**Substitution energy and maximum atomic spin moment for a set of tantalum-doped crystals**

Calculations with PBE in VASP were carried out for 14 tantalum-doped crystals, and the resulting substitution energy and maximum atomic spin moment are tabulated below.

| crystal | crystal structure | defect | substitution energy (eV) | max. spin moment of an atom (μB) |
|---|---|---|---|---|
| TiSiC2 | P3m1 | Ta-doped, cell of 32 atoms | 0.56 | 0.12 |
| ZrHfTi2O8 | Imm2 | Ta-doped, cell of 36 atoms | 0.81 | 0.23 |
| TiAl2CoPt2 | Amm2 | Ta-doped, cell of 36 atoms | 0.95 | 0.38 |
| PtTe2 | – | Ta-doped, sheet, cell of 36 atoms | 1.04 | 0.39 |
| Mg2Zr3O8 | P6_3mc | Ta-doped, cell of 26 atoms | 2.70 | 0.41 |
| Hf3TiO8 | I-42m | Ta-doped, cell of 24 atoms | 3.37 | 0.44 |
| V2CoNiSi2 | P-4m2 | Ta-doped, cell of 24 atoms | -0.02 | 0.59 |
| ZrHf3O8 | P-4m2 | Ta-doped, cell of 48 atoms | 3.42 | 0.65 |
| Zr2SiGeO8 | I-4 | Ta-doped, cell of 24 atoms | 3.43 | 0.69 |
| Hf2SiGeO8 | I-4 | Ta-doped, cell of 24 atoms | 3.84 | 0.70 |
| HfSiO4 | I4_1/amd | Ta-doped, cell of 36 atoms | 4.13 | 0.74 |
| TiRuO4 | Cmmm | Ta-doped, cell of 24 atoms | -0.07 | 0.88 |
| VFeCoGe | F-43m | Ta-doped, cell of 32 atoms | 0.17 | 1.06 |
| VPt3 | Cu3Au type | Ta-doped, cell of 32 atoms | -0.81 | 1.59 |

If the crystals are sorted by maximum atomic spin moment, the values of substitution energy show no recognisable trend. The substitution energy ranges from -0.81 eV for Ta-doped VPt3 to 4.13 eV for Ta-doped HfSiO4. The 3 crystals that contain vanadium have a mean substitution energy of -0.22 eV, whereas the mean for the others is 2.20 eV. All defects are taken as neutral. Their energies refer to atoms exchanged with the pure elements.